**Calculated band gap and effective electron mass for crystals of space group Imm2**

Calculations with LDA in SIESTA gave the band gap and effective electron mass of 10 crystals of space group Imm2 shown in the table. Crystal structures were relaxed with PBEsol before these calculations.

| crystal | band gap (eV) | electron mass (mₑ) |
|---|---|---|
| Mg6Zn2Te7Se | 0.4 | 0.256 |
| AlGaInAs3 | 0.4 | 0.035 |
| Ga2In3AsP4 | 0.5 | 0.051 |
| YScGaN3 | 0.8 | 0.339 |
| YScInN3 | 1.1 | 0.374 |
| MgZn2Cd2Te5 | 1.1 | 0.086 |
| Al2GaIn2N5 | 1.2 | 0.175 |
| Hf3Si3N8 | 1.4 | 0.731 |
| Si3Ge3N8 | 2.0 | 0.366 |
| Sc2Al2GaN5 | 2.5 | 0.959 |

In most cases, the larger the band gap, the larger the effective electron mass. MgZn2Cd2Te5 departs from the tendency relative to Mg6Zn2Te7Se: band gap 1.1 eV against 0.4 eV, effective electron mass 0.086 mₑ against 0.256 mₑ. Its effective electron mass is thus smaller although its band gap is larger. For the 6 entries that contain nitrogen, the mean effective electron mass is 0.491 mₑ. It is 0.107 mₑ for all other entries.